## Worked example: band gap, maximum atomic spin moment and mean nearest-neighbour distance of films that contain gallium

This table gives calculated values of band gap, maximum atomic spin moment and mean nearest-neighbour distance for 6 films that contain gallium. The calculations were done with PBEsol in the unnamed code.

| crystal | crystal structure | film | band gap (eV) | max. spin moment of an atom (μB) | mean nearest-neighbour distance (Å) |
|---|---|---|---|---|---|
| GdGa2InO6(100) | – | 13 Å, Gd at the surface | 1.6 | 6.74 | 1.903 |
| MnAlGaCo(110) | – | 8 Å, Ga at the surface | 0.0 | 2.92 | 2.445 |
| Al2GaCo3(110) | P4/mmm | 4.0 Å | 0.0 | 0.74 | 2.458 |
| GaMo4Se8(001) | F-43m | 10.1 Å | 0.0 | 0.12 | 2.432 |
| Ti4GaSn(10-10) | – | 8 Å, Sn at the surface | 0.0 | 0.08 | 2.591 |
| GaMo4S8(001) | F-43m | 4.8 Å | 0.0 | 0.04 | 2.300 |

There is a tendency here: the larger the mean nearest-neighbour distance, the smaller the band gap. It does not hold for every pair. Of the crystals in the table, Ti4GaSn(10-10) has the largest mean nearest-neighbour distance, at 2.591 Å, and GdGa2InO6(100) has the smallest, at 1.903 Å.